Crystals that contain indium: elastic constant C44, Young's modulus and volume per atom

In this section we compare 9 crystals that contain indium. With PBEsol in Quantum ESPRESSO, we calculate their elastic constant C44, Young's modulus and volume per atom, which the table lists. We obtain the mean atomic mass from the formula, not from the calculations.

```
crystal            C44 (GPa)  mean atomic mass (u)  Young's modulus (GPa)  volume per atom (Å³)
Li2MgIn (Heusler)      44.11                  38.3                   57.1                18.195
ScInN2 (I4_1/amd)     137.70                  46.9                  286.9                11.901
Ga2InSb3 (I-4m2)       32.97                 103.3                   66.1                30.431
ScAlIn2N4 (R3m)       108.32                  44.7                  298.1                11.120
LiInS2 (R-3m)          28.65                  46.5                   88.3                18.281
InS (rock salt)        16.32                  73.4                   42.1                21.724
LaIn (CsCl type)       40.64                 126.9                   57.5                29.534
ScInO3 (P6_3/mmc)      64.57                  41.6                  163.9                12.714
Sc2AlInN4 (R-3m)      106.38                  36.0                  311.5                10.794
```

ScInN2 has the highest elastic constant C44 in the table (137.70 GPa), and InS has the lowest elastic constant C44 (16.32 GPa). The elastic constant C44 and the volume per atom mostly move in opposite directions: a higher elastic constant C44 usually comes with a smaller volume per atom.

Compared with Sc2AlInN4, ScInN2 goes against the trend. It has a higher elastic constant C44, 137.70 GPa instead of 106.38 GPa, and still its volume per atom of 11.901 Å³ is larger than the 10.794 Å³ of Sc2AlInN4. Ga2InSb3 and InS also break the trend. The elastic constant C44 of Ga2InSb3 is higher (32.97 GPa versus 16.32 GPa), yet Ga2InSb3 has a larger volume per atom, 30.431 Å³ against 21.724 Å³. If we split the table, the 3 crystals that contain nitrogen reach a mean elastic constant C44 of 117.47 GPa, and the rest reach 37.88 GPa.